The following entries cover 9 crystals of space group P4/mmm. Their basal-plane Drude plasma energy, longitudinal speed of sound, minimum optical phonon frequency and basal-plane product of resistivity and mean free path are calculated values, obtained with PBE in VASP.

| crystal | basal-plane Drude plasma energy (eV) | longitudinal speed of sound (km/s) | min. optical phonon at Γ (cm⁻¹) | basal-plane product of resistivity and mean free path (×10⁻¹⁶ Ω m²) |
|---|---|---|---|---|
| AgAu | 8.5 | 3.3 | 89.45 | 8.84 |
| Nb2CN | 8.3 | 8.2 | 154.24 | 5.93 |
| TaNb | 8.1 | 4.4 | 115.35 | 4.35 |
| ZrTiN2 | 7.6 | 8.7 | 216.56 | 6.57 |
| TiTaCN | 7.5 | 7.4 | 209.16 | 7.25 |
| TiTaMo2 | 7.5 | 4.8 | 116.85 | 4.96 |
| TiTaC2 | 6.2 | 7.7 | 232.15 | 9.40 |
| ZrTaC2 | 6.2 | 7.3 | 189.31 | 10.33 |
| TaNi2Ru | 3.7 | 5.5 | 136.07 | 13.10 |

No crystal in the table exceeds the longitudinal speed of sound of ZrTiN2, which is 8.7 km/s, and none falls below that of AgAu, which is 3.3 km/s. On the whole, the longitudinal speed of sound is higher where the minimum optical phonon frequency is higher.

The tendency does not hold for TiTaCN and Nb2CN. With a minimum optical phonon frequency of 209.16 cm⁻¹, TiTaCN exceeds Nb2CN (154.24 cm⁻¹), while its longitudinal speed of sound of 7.4 km/s is lower than the 8.2 km/s of Nb2CN. Among the entries, 3 crystals contain nitrogen. Their mean longitudinal speed of sound is 8.1 km/s, while that of the others is 5.5 km/s.